Calculated values of the maximum atomic spin moments for 10 crystals that contain arsenic are collected in the table. The calculations used PBEsol in CP2K 2026.2. Before these calculations, the structures had been relaxed with another method, r2SCAN. Unlike the other columns, the mean atomic mass is not calculated but taken from the formula.

```
crystal    structure  mean atomic mass (u)  max. spin moment of an atom (μB)
MnInAsSe         R3m                  80.9                               4.9
MnPtAs      P4_2/mmc                 108.3                               4.4
Mn3PtAs        P-4m2                  87.0                               4.1
MnRhAs         P-62m                  77.6                               3.9
Mn2As         P4/nmm                  61.6                               3.8
CrWAsO        P4/nmm                  81.7                               3.4
Fe3As     Cu3Au type                  60.6                               2.7
Fe3As       P6_3/mmc                  60.6                               2.6
Fe3As          Pm-3n                  60.6                               2.5
NiAsO4        I4_1md                  32.9                               0.8
```

On the whole, the maximum atomic spin moment is larger where the mean atomic mass is higher. Against this tendency, Mn3PtAs has a higher mean atomic mass than MnInAsSe (87.0 u against 80.9 u) and still a smaller maximum atomic spin moment (4.1 μB against 4.9 μB). Likewise, CrWAsO does not fit the pattern when set beside MnRhAs. Its mean atomic mass is higher (81.7 u against 77.6 u), yet the maximum atomic spin moment of CrWAsO is smaller than that of MnRhAs, 3.4 μB against 3.9 μB. A mean maximum atomic spin moment of 4.2 μB is found for the 5 crystals that contain manganese, and one of 2.4 μB for the others. For the maximum atomic spin moment, the extremes are MnInAsSe at 4.9 μB and NiAsO4 at 0.8 μB.